Volume per atom, density and effective hole mass for a set of crystals that contain zinc

We calculated the volume per atom, density and effective hole mass of 7 crystals that contain zinc with PBE+D3. The calculations used CP2K 2026.2. The table gives the results.

<table>
<tr><th>crystal</th><th>structure</th><th>volume per atom (Å³)</th><th>density (g/cm³)</th><th>hole mass (mₑ)</th></tr>
<tr><td>ZnCdSn2O6</td><td>R3</td><td>12.70</td><td>6.7</td><td>2.5</td></tr>
<tr><td>ZnCdBi4S8</td><td>I-4</td><td>26.24</td><td>5.7</td><td>1.0</td></tr>
<tr><td>Zn5HgS6</td><td>P3m1</td><td>20.55</td><td>4.8</td><td>0.5</td></tr>
<tr><td>MgZn3Cd2O6</td><td>Cm</td><td>13.67</td><td>5.5</td><td>0.4</td></tr>
<tr><td>MgZn3Te4</td><td>Cm</td><td>30.03</td><td>5.1</td><td>0.3</td></tr>
<tr><td>Zn2CdTe3</td><td>P3m1</td><td>30.82</td><td>5.6</td><td>0.2</td></tr>
<tr><td>ZnCdTe2</td><td>R3m</td><td>31.83</td><td>5.6</td><td>0.2</td></tr>
</table>

The volume per atom largely runs against the effective hole mass. Crystals with a larger effective hole mass mostly show a smaller volume per atom. Compare ZnCdBi4S8 with MgZn3Cd2O6. The effective hole mass of ZnCdBi4S8 is larger, at 1.0 mₑ against 0.4 mₑ. But its volume per atom is larger, at 26.24 Å³ against 13.67 Å³. The 3 crystals that contain tellurium have a mean effective hole mass of 0.2 mₑ. The others have a mean of 1.1 mₑ.

These calculations do not show whether all of these crystals can be made. Some exist only on paper.